Calculations with PBEsol, run in FLEUR, provide the densities of states near the Fermi level of the 10 crystals of space group I4mm below. A separate method, PBE, supplies the relaxed crystal structures used here. The calculations do not produce the mean atomic mass. The formula alone determines it.

<table>
<tr><th>crystal</th><th>DOS within 0.2 eV of the Fermi level (states/eV per atom)</th><th>mean atomic mass (u)</th></tr>
<tr><td>Pt3IrSi4</td><td>0.2</td><td>111</td></tr>
<tr><td>CsLaIrO4</td><td>0.7</td><td>75</td></tr>
<tr><td>RbLaIrO4</td><td>0.6</td><td>69</td></tr>
<tr><td>MoSiGe</td><td>0.1</td><td>66</td></tr>
<tr><td>KLaIrO4</td><td>0.5</td><td>62</td></tr>
<tr><td>NbWMoSi6</td><td>0.2</td><td>60</td></tr>
<tr><td>NaLaIrO4</td><td>0.5</td><td>60</td></tr>
<tr><td>LaAl3Cu</td><td>0.3</td><td>57</td></tr>
<tr><td>VMo2Si5Ge</td><td>0.3</td><td>51</td></tr>
<tr><td>Nb2VSi5Ge</td><td>0.4</td><td>50</td></tr>
</table>

No crystal here exceeds CsLaIrO4 in density of states near the Fermi level (0.7 states/eV per atom), and none falls below MoSiGe (0.1 states/eV per atom). Knowing the density of states near the Fermi level of a crystal here says little about its mean atomic mass. The 4 crystals that contain oxygen have a mean density of states near the Fermi level of 0.6 states/eV per atom, the others a mean of 0.2 states/eV per atom.